# Results for crystals that contain aluminium: effective hole mass, volume per atom and effective electron mass

The table lists 11 crystals that contain aluminium with their effective hole mass, volume per atom and effective electron mass, all calculated with r2SCAN in VASP 6.6.1.

```
crystal,hole mass (mₑ),volume per atom (Å³),electron mass (mₑ)
ScAlCd4O7 (P6_3/mmc),4.4,13.9,0.242
Lu2YAlO6 (R-3),2.1,12.3,0.484
Al2In3As3P2 (Cm),0.2,25.0,0.094
Al5InAs5P (Pm),0.3,23.3,0.317
Zn2AlAgSe4 (I-42m),0.4,23.6,0.141
MgAl2N2F2 (F-43m),0.9,10.9,0.328
Al3GaSb2As2 (P3m1),0.2,26.0,0.110
AlIn3N4 (Pc),0.4,14.1,0.111
Al3SbAs2 (Cm),0.2,25.0,0.323
Al4GaP4N (Imm2),0.4,18.2,0.243
AlCd2AgS4 (I-42m),1.3,23.3,0.203
```

The largest volume per atom in the set belongs to Al3GaSb2As2 at 26.0 Å³, the smallest to MgAl2N2F2 at 10.9 Å³. On the whole, the volume per atom falls as the effective hole mass rises: where the effective hole mass is larger, the volume per atom tends to be smaller.

This does not hold for AlCd2AgS4 against AlIn3N4. With 1.3 mₑ its effective hole mass is larger than the 0.4 mₑ of AlIn3N4, but its volume per atom is larger: 23.3 Å³ compared with 14.1 Å³. The 4 crystals that contain arsenic have a mean volume per atom of 24.8 Å³, the others one of 16.6 Å³.